# Point defects in crystals that contain tungsten, calculated maximum gap near the Fermi level and defect formation energy

The table below lists the maximum gap near the Fermi level and defect formation energy of 14 point defects in crystals that contain tungsten, calculated at the rev-vdW-DF2 level with Quantum ESPRESSO.

| crystal | crystal structure | defect | max. gap near the Fermi level (eV) | defect formation energy (eV) |
|---|---|---|---|---|
| WTe2 | P6_3/mmc | Cu interstitial, cell of 25 atoms | 0.28 | 1.45 |
| WMoO6 | Amm2 | W-on-Mo antisite, cell of 32 atoms | 0.32 | −0.61 |
| WMoTe3S | P3m1 | Mo-on-W antisite, cell of 24 atoms | 0.40 | −0.46 |
| WMo3Te8 | Pmm2 | H interstitial, cell of 25 atoms | 0.41 | 0.56 |
| WTeSe | P3m1 | Te-on-Se antisite (site 3 of 4), cell of 36 atoms | 0.41 | 0.75 |
| W2Se3S | P3m1 | Se-on-W antisite (next to 3 S and 3 Se), cell of 24 atoms | 0.44 | 5.21 |
| W2SeS3 | P3m1 | H interstitial, cell of 25 atoms | 0.45 | 1.66 |
| WMoS4 | P-6m2 | S interstitial, cell of 25 atoms | 0.48 | 2.67 |
| W2Mo2Te5Se3 | P3m1 | Te vacancy (site 5 of 5), cell of 35 atoms | 0.51 | 2.19 |
| WMoTeSe3 | P3m1 | Li interstitial, cell of 25 atoms | 0.57 | −0.07 |
| WMoTe2Se2 | P3m1 | Se-on-Te antisite (next to 3 Mo), cell of 24 atoms | 0.58 | −0.77 |
| W3Se2S4 | Cm | W vacancy (next to 5 S and 1 Se), cell of 26 atoms | 0.63 | 6.09 |
| W3MoSe8 | P-6m2 | Se vacancy (site 3 of 4), cell of 35 atoms | 0.69 | 3.09 |
| W4Te7Se | Pm | Se-on-Te antisite (site 4 of 7), cell of 24 atoms | 0.74 | −0.74 |

The maximum gap near the Fermi level and the defect formation energy do not appear to be related in any consistent way here. The defects carry no charge, and the energies quoted assume atoms are exchanged with the pure elements.